**Computed band gaps of crystals that contain nitrogen**

Listed here are 11 crystals that contain nitrogen with their band gaps. These are calculated values, obtained with WC in GPAW 26.7.0, not measurements. The crystal structures were relaxed beforehand with PBE, a different method from the one used for the values here. Unlike the other columns, the mean atomic mass was not calculated but simply taken from the formula. Band gaps calculated with WC are usually smaller than measured ones.

```
crystal     structure  mean atomic mass (u)  band gap (eV)
TaWN2            Imm2                 98.20          0.000
Zr3HfC2N2          Cm                 63.02          0.000
Zr3Sn3N8           R3                 52.99          0.930
AlGa3In2N6         Cm                 45.82          0.964
GaN          wurtzite                 41.87          1.693
Sc3AlInN5        Imm2                 34.67          1.030
GaAlN2           P3m1                 31.18          2.465
ZnSiN2         Pna2_1                 30.37          3.150
Al6PN5             Cm                 21.91          0.523
AlN          wurtzite                 20.49          3.951
Si3N4            P31c                 20.04          4.537
```

Broadly, the mean atomic mass moves against the band gap: a larger band gap mostly goes with a lower mean atomic mass. One exception is GaN. Its band gap is larger than that of Al6PN5 (1.693 eV against 0.523 eV), yet its mean atomic mass is higher (41.87 u against 21.91 u).